**Films that contain oxygen and their calculated work function and maximum atomic spin moment**

For 8 films that contain oxygen, the work function and maximum atomic spin moment given below were obtained from PBEsol calculations performed with VASP.

```
crystal,crystal structure,film,work function (eV),max. spin moment of an atom (μB)
EuO(110),–,"9 Å, Eu at the surface",2.39,6.649
Mn3Fe2O5(001),–,"11 Å, Fe at the surface",3.57,3.956
FeCoO2(110),P4/mmm,6.3 Å,3.95,3.655
CrPbO4(010),Cmmm,10.1 Å,5.78,2.087
TiCrO4(100),Cmmm,6.4 Å,6.16,1.940
La2CoCuO6(11-20),R-3,5.5 Å,5.20,1.892
Nb2VWO8(010),Cmm2,10.2 Å,4.31,1.849
CuWO4(010),P2/c,5.5 Å,6.67,0.554
```

Of all entries, EuO(110) shows the largest maximum atomic spin moment, 6.649 μB, and CuWO4(010) the smallest, 0.554 μB. As a rule, though not without exceptions, crystals whose maximum atomic spin moment is larger have a smaller work function. One departure from the trend involves CrPbO4(010) and Nb2VWO8(010): CrPbO4(010) has the larger maximum atomic spin moment of the two (2.087 μB versus 1.849 μB) but the larger work function (5.78 eV versus 4.31 eV).